Calculations with PBE in Quantum ESPRESSO 7.5 yield the volume per atom, Fermi velocity and density of 14 crystals of space group I4/mmm, which the table collects.

| crystal | volume per atom (Å³) | mean Fermi velocity (×10⁵ m/s) | density (g/cm³) |
|---|---|---|---|
| TaAl2Ni | 14.854 | 2.54 | 8.2 |
| FeNi3 | 11.106 | 2.40 | 8.7 |
| CaN2 | 12.985 | 5.33 | 2.9 |
| TaGa3 | 16.050 | 3.73 | 10.1 |
| Cr2Al | 12.625 | 2.62 | 5.7 |
| VPd3 | 14.688 | 2.84 | 10.5 |
| AlAu2 | 16.824 | 11.43 | 13.8 |
| Au2Pt | 17.034 | 7.71 | 19.1 |
| Sn | 27.862 | 14.89 | 7.1 |
| FeCo2 | 11.199 | 3.88 | 8.6 |
| Pt3W | 15.491 | 4.11 | 20.6 |
| CdCu2 | 14.763 | 11.14 | 9.0 |
| Pt2Si | 15.745 | 10.46 | 14.7 |
| Ni3Cu | 11.100 | 2.14 | 9.0 |

The Fermi velocity ranges from 2.14 ×10⁵ m/s for Ni3Cu to 14.89 ×10⁵ m/s for Sn. On the whole, a larger volume per atom goes with a higher Fermi velocity. The tendency does not hold for TaAl2Ni and FeCo2. Although TaAl2Ni has a larger volume per atom (14.854 Å³, compared with 11.199 Å³), its Fermi velocity is lower: 2.54 ×10⁵ m/s against 3.88 ×10⁵ m/s.

As a rule, PBE overestimates volumes slightly, which makes the calculated densities slightly too low.